## Summary of volume per atom, density and band gap for crystals that contain magnesium

The following table gives volume per atom, density and band gap for 7 crystals that contain magnesium. These are calculated values, obtained with SIESTA 5.4.2 at the RPBE level.

| crystal | volume per atom (Å³) | density (g/cm³) | band gap (eV) |
|---|---|---|---|
| MgCd3 (P-6m2) | 23.14 | 6.486 | 0.0 |
| Mg2PbSe3 (P-3m1) | 25.13 | 5.426 | 1.2 |
| Mg2SeS (P-4m2) | 26.11 | 2.538 | 2.9 |
| MgZn3O4 (Pm-3m) | 10.36 | 5.701 | 1.2 |
| MgZn3Cd2O6 (Cm) | 14.26 | 5.252 | 0.8 |
| MgCdTe2 (P3m1) | 36.47 | 4.461 | 1.4 |
| MgO (rock salt) | 10.09 | 3.318 | 4.1 |

At the top of the range for volume per atom is MgCdTe2, with 36.47 Å³. At the bottom is MgO, with 10.09 Å³. The density shows no clear dependence on the volume per atom in these results. In g/cm³, the density is 1.6605 times the mean atomic mass in u divided by the volume per atom in Å³.

Measured band gaps are usually larger than those obtained with RPBE.